### Work function, density of states near the Fermi level and mean nearest-neighbour distance of films that contain silicon

For 6 films that contain silicon, the work function, density of states near the Fermi level and mean nearest-neighbour distance were calculated with r2SCAN using VASP. The results are collected in the following table.

```
crystal,crystal structure,film,work function (eV),DOS within 0.2 eV of the Fermi level (states/eV per atom),mean nearest-neighbour distance (Å)
TiSi(010),Cmmm,8.2 Å,3.52,0.749,2.6390
LaNi2Si(11-20),R-3m,8.0 Å,3.63,0.767,2.4539
CaSi2(11-20),R-3m,5.8 Å,3.67,0.460,2.5579
VWSi4(010),Cmmm,3.9 Å,4.46,1.081,2.4581
WSiC2(11-20),R3m,4.6 Å,4.62,0.429,1.8662
TiIrSi2(010),Pmc2_1,13.9 Å,4.72,0.565,2.3963
```

Of all crystals listed, TiSi(010) shows the largest mean nearest-neighbour distance (2.6390 Å). At the other end of the range stands WSiC2(11-20), with 1.8662 Å. As a rule, though not without exceptions, a larger work function is accompanied by a smaller mean nearest-neighbour distance. The trend does not hold for all pairs. The work function of CaSi2(11-20) is larger than that of LaNi2Si(11-20) (3.67 eV against 3.63 eV), but its mean nearest-neighbour distance is larger (2.5579 Å against 2.4539 Å).